**Table: ionisation energy, electron affinity and band gap of films with (100) faces**

Below: ionisation energy, electron affinity and band gap for 9 films with (100) faces, as calculated with WC in SIESTA 5.4.2. Before these runs, the structures had been relaxed using PBEsol.

```
crystal          crystal structure                    film  ionisation energy (eV)  electron affinity (eV)  band gap (eV)
TaCrO4(100)                 Pmn2_1                   9.1 Å                   4.907                     4.6          0.299
AlB2N3(100)                  I-4m2                   8.1 Å                   5.446                     4.0          1.492
ZnCd2SeS2(100)                Imm2                   8.1 Å                   6.005                     4.0          1.977
BaCdAsF(100)                P4/nmm                  10.9 Å                   3.444                     2.5          0.976
AlInO3(100)                   C2/m                   6.3 Å                   6.845                     4.3          2.572
ZnO(100)                  P4_2/mnm                   8.3 Å                   5.484                     4.1          1.390
AgAuS(100)                    Cmcm                   8.9 Å                   5.387                     4.3          1.124
Y2O3(100)                        –  11 Å, O at the surface                   5.023                     1.4          3.646
SnPb2TeSe2(100)               Immm                   4.3 Å                   4.069                     3.4          0.643
```

In most cases, a crystal with a larger band gap also showed a higher ionisation energy. Y2O3(100) and ZnO(100) were one exception. Although Y2O3(100) had the larger band gap (3.646 eV, against 1.390 eV for ZnO(100)), its ionisation energy of 5.023 eV was lower than the 5.484 eV of ZnO(100). The comparison of BaCdAsF(100) with TaCrO4(100) likewise gave an exception. With 0.976 eV, BaCdAsF(100) had the larger band gap (0.299 eV for TaCrO4(100)), but its ionisation energy (3.444 eV) was lower than that of TaCrO4(100) (4.907 eV).